### The band gap, electron affinity and ionisation energy of selected films with (100) faces, as calculated

The data set covers 12 films with (100) faces. For each of them the band gap, electron affinity and ionisation energy were calculated in GPAW with PBEsol, and the results are listed in the table. The calculations start from crystal structures that had previously been relaxed with PBE.

| crystal | crystal structure | film | band gap (eV) | electron affinity (eV) | ionisation energy (eV) |
|---|---|---|---|---|---|
| SnO2(100) | – | 7 Å, O at the surface | 1.5 | 6.39 | 7.842 |
| TiO2(100) | P4_2/mnm | 13.9 Å | 2.2 | 5.42 | 7.605 |
| GaInN2(100) | Pmn2_1 | 10.2 Å | 0.8 | 4.78 | 5.550 |
| HfSiSe(100) | P4/nmm | 7.1 Å | 0.2 | 4.75 | 4.955 |
| Al4GaP5(100) | I-4 | 13.1 Å | 0.9 | 4.67 | 5.519 |
| GaIn4As5(100) | Imm2 | 6.5 Å | 0.5 | 4.40 | 4.914 |
| AgInTe2(100) | P-42_1m | 7.3 Å | 0.7 | 4.28 | 5.005 |
| LiAg3Cl4(100) | C2/m | 6.4 Å | 1.9 | 3.97 | 5.910 |
| AlGaO3(100) | C2/m | 5.9 Å | 2.9 | 3.97 | 6.903 |
| Ga2SbP(100) | Pmn2_1 | 4.1 Å | 1.6 | 3.81 | 5.417 |
| NaZnSb(100) | – | 9 Å, Zn at the surface | 0.2 | 3.34 | 3.541 |
| ZrO2(100) | P4_2/nmc | 9.1 Å | 2.8 | 2.28 | 5.131 |

A higher ionisation energy mostly goes together with a larger band gap in this set, with some exceptions. An example that runs the other way is SnO2(100), whose ionisation energy of 7.842 eV is higher than the 5.131 eV of ZrO2(100), while its band gap, 1.5 eV, is smaller than the 2.8 eV found for ZrO2(100).

The ionisation energy is highest for SnO2(100), with 7.842 eV, and lowest for NaZnSb(100), with 3.541 eV. Averaged over the 4 crystals that contain oxygen, the ionisation energy is 6.870 eV. For the remaining crystals the mean is 5.101 eV.